**Density, effective electron mass and effective hole mass of crystals that contain aluminium**

For each of 9 crystals that contain aluminium, the table shows the density, effective electron mass and effective hole mass. These figures were computed with LDA, using CP2K 2026.2.

| crystal | density (g/cm³) | electron mass (mₑ) | hole mass (mₑ) |
|---|---|---|---|
| Al5GaAsP5 (Pmm2) | 3.0 | 0.312 | 0.3 |
| YAl2Ga2InP6 (Cm) | 3.6 | 0.213 | 0.8 |
| AlGa2BAs4 (Cm) | 5.0 | 0.327 | 0.1 |
| Al5GaN6 (P31m) | 3.9 | 0.318 | 0.7 |
| AlGa2N3 (P3m1) | 5.3 | 0.220 | 0.5 |
| Al3InO6 (R3) | 5.2 | 0.383 | 2.3 |
| GaAlAs2 (Cm) | 4.6 | 0.082 | 0.2 |
| Al2GaB3N6 (P31m) | 4.1 | 0.695 | 0.9 |
| ScAl2InN4 (P3m1) | 4.5 | 0.308 | 0.6 |

No clear trend links the densities to the effective hole masses in these data. AlGa2N3 has the highest density in the table, 5.3 g/cm³. The lowest density belongs to Al5GaAsP5, at 3.0 g/cm³.